For 9 crystals of two elements, the band gap and density were calculated with LDA+U. The program used was Quantum ESPRESSO. The table below shows the results.

```
crystal    structure  band gap (eV)  density (g/cm³)
CuBr     zinc blende            1.4             5.51
VI2        CdI2 type            2.4             5.49
CuI      zinc blende            1.9             6.11
TiO2        I4_1/amd            2.3             3.94
VBr2       CdI2 type            2.7             4.78
ZnO         wurtzite            1.2             5.89
TiS2           Fd-3m            0.0             3.33
HfS3          P2_1/m            0.8             5.93
MnI2       CdI2 type            2.2             5.39
```

For these crystals, the band gap and the density are not related in any obvious way. The mean band gap is 2.2 eV for the 3 crystals that contain iodine and 1.4 eV for the crystals that do not. Among these crystals, the band gap ranges from 0.0 eV for TiS2 to 2.7 eV for VBr2.